This section reports elastic constant C12, volume per atom and Poisson's ratio of 8 crystals of space group R3c, computed with PET-MAD-S 1.6 in UPET 0.3.1.

```
crystal,C12 (GPa),volume per atom (Å³),Poisson's ratio
ZnSiO3,187.67,8.391,0.25
LiAgH3,34.31,9.313,0.29
LiTaO3,49.09,10.474,0.22
LiNbO3,55.62,10.538,0.26
HfZnO3,147.47,11.552,0.30
AlInS3,69.86,19.520,0.30
LiSbS3,27.97,20.127,0.27
GaInS3,79.97,20.173,0.41
```

Within this set, the Poisson's ratio does not follow the elastic constant C12 in any evident way. The mean elastic constant C12 is 41.75 GPa over the 4 crystals that contain lithium and 121.24 GPa over all other entries.